# Table of mean nearest-neighbour distance and density of states near the Fermi level for a set of crystals that contain titanium

Using VASP with optB88-vdW, we computed the mean nearest-neighbour distance and density of states near the Fermi level for a set of 16 crystals that contain titanium, listed in the table that follows. The column with the mean atomic mass needs no calculation, since it follows from the chemical formula.

<table>
<tr><th>crystal</th><th>mean nearest-neighbour distance (Å)</th><th>mean atomic mass (u)</th><th>DOS within 0.2 eV of the Fermi level (states/eV per atom)</th></tr>
<tr><td>TiPtGe2 (Pmc2_1)</td><td>2.5842</td><td>97</td><td>0.60</td></tr>
<tr><td>Ti3Pb (P6_3/mmc)</td><td>2.8952</td><td>88</td><td>1.20</td></tr>
<tr><td>TiReSi (P-62m)</td><td>2.5198</td><td>87</td><td>0.25</td></tr>
<tr><td>Hf4TiN5 (R-3m)</td><td>2.2337</td><td>83</td><td>0.34</td></tr>
<tr><td>TiAlRu2 (Heusler)</td><td>2.6334</td><td>69</td><td>0.89</td></tr>
<tr><td>HfTiC2 (R-3m)</td><td>2.2325</td><td>63</td><td>0.15</td></tr>
<tr><td>Ti2Ge (P-62m)</td><td>2.6231</td><td>56</td><td>0.66</td></tr>
<tr><td>TiNi3 (Cu3Au type)</td><td>2.5457</td><td>56</td><td>0.62</td></tr>
<tr><td>TiCu (P4/nmm)</td><td>2.5980</td><td>56</td><td>0.62</td></tr>
<tr><td>Ti3Al4Mo3 (Amm2)</td><td>2.5523</td><td>54</td><td>0.46</td></tr>
<tr><td>TiAlAs (Fdd2)</td><td>2.6471</td><td>50</td><td>0.35</td></tr>
<tr><td>TiNbSi2 (Heusler)</td><td>2.7256</td><td>49</td><td>1.09</td></tr>
<tr><td>TiSnS4 (P-6m2)</td><td>2.5505</td><td>49</td><td>0.53</td></tr>
<tr><td>Zr4TiN5 (R-3m)</td><td>2.2560</td><td>48</td><td>0.37</td></tr>
<tr><td>TiAl (P4/mmm)</td><td>2.8140</td><td>37</td><td>0.91</td></tr>
<tr><td>ZrTi2C3 (P-3m1)</td><td>2.2193</td><td>37</td><td>0.15</td></tr>
</table>

There is a general tendency for a higher density of states near the Fermi level to come with a larger mean nearest-neighbour distance, with some exceptions. Not every crystal fits, though. TiAlAs has a mean nearest-neighbour distance of 2.6471 Å against 2.5457 Å for TiNi3, but its density of states near the Fermi level, at 0.35 states/eV per atom, is lower than the 0.62 states/eV per atom of TiNi3. TiAlRu2 and TiAlAs have nearly the same mean nearest-neighbour distance (2.6334 Å and 2.6471 Å), but their values of density of states near the Fermi level differ clearly: 0.89 states/eV per atom against 0.35 states/eV per atom. The mean nearest-neighbour distance spans from 2.2193 Å for ZrTi2C3 up to 2.8952 Å for Ti3Pb.